Computed values: extinction coefficient at 193 nm, refractive index at 193 nm and median optical transition energy of crystals that contain oxygen

Each row is one of 12 crystals that contain oxygen. The extinction coefficient at 193 nm, refractive index at 193 nm and median optical transition energy come from calculations with rev-vdW-DF2. The program was VASP.

\begin{tabular}{lrrr}
\hline
crystal & extinction coefficient at 193 nm & refractive index at 193 nm & median optical transition energy (eV) \\
\hline
CO2 (Cmce) & 0.000 & 1.93 & 8.95 \\
Ge2O3 (R-3) & 0.836 & 1.91 & 7.12 \\
GeSnO3 (R-3) & 0.897 & 2.12 & 6.46 \\
GeSn3O6 (R3) & 1.014 & 2.01 & 6.06 \\
Sn2O3 (R-3) & 1.043 & 1.85 & 5.63 \\
MoO3 (P2\_1/m) & 0.969 & 1.83 & 5.19 \\
SnPb5O8 (P-1) & 1.395 & 1.60 & 4.93 \\
Lu2Ge2O5 (P-3m1) & 1.486 & 2.03 & 4.92 \\
Mg2ZnSn3O6 (Pm) & 1.263 & 1.59 & 4.79 \\
PbO (Pbcm) & 1.649 & 1.72 & 4.65 \\
BiFeO3 (P4mm) & 2.012 & 1.69 & 3.75 \\
LaFeO3 (P4mm) & 0.931 & 2.10 & 1.40 \\
\hline
\end{tabular}

Here extinction coefficient at 193 nm and median optical transition energy mostly move in opposite directions. A higher extinction coefficient at 193 nm usually comes with a lower median optical transition energy. SnPb5O8 and LaFeO3 break the pattern. With 1.395 against 0.931, SnPb5O8 has the higher extinction coefficient at 193 nm. Its median optical transition energy of 4.93 eV is higher than the 1.40 eV of LaFeO3. Of all the crystals here, BiFeO3 has the highest extinction coefficient at 193 nm: 2.012. At the other end sits CO2, with 0.000.